Below are 6 sheets that contain carbon with their energy above the bulk, layer spacing and mean nearest-neighbour distance. Every value comes from a rev-vdW-DF2 calculation in Quantum ESPRESSO.

```
crystal      form  energy above the bulk (J/m²)  layer spacing (Å)  mean nearest-neighbour distance (Å)
YCI      2 layers                          0.28             10.436                                 2.25
GaCCl    2 layers                          0.25              9.779                                 2.02
GePbTeC  2 layers                          0.53              9.106                                 2.29
B2TeC    2 layers                          0.63              6.330                                 1.80
GeC      5 layers                          0.34              3.609                                 1.87
SiC      2 layers                          0.49              3.347                                 1.79
```

Crystals with a larger mean nearest-neighbour distance mostly have a larger layer spacing as well. GePbTeC and YCI go against the tendency. With 2.29 Å against 2.25 Å, the mean nearest-neighbour distance of GePbTeC is larger, while its layer spacing, 9.106 Å, is smaller than that of YCI, 10.436 Å. For B2TeC and SiC, the mean nearest-neighbour distances almost match at 1.80 Å and 1.79 Å, yet the layer spacings are clearly apart, 6.330 Å against 3.347 Å.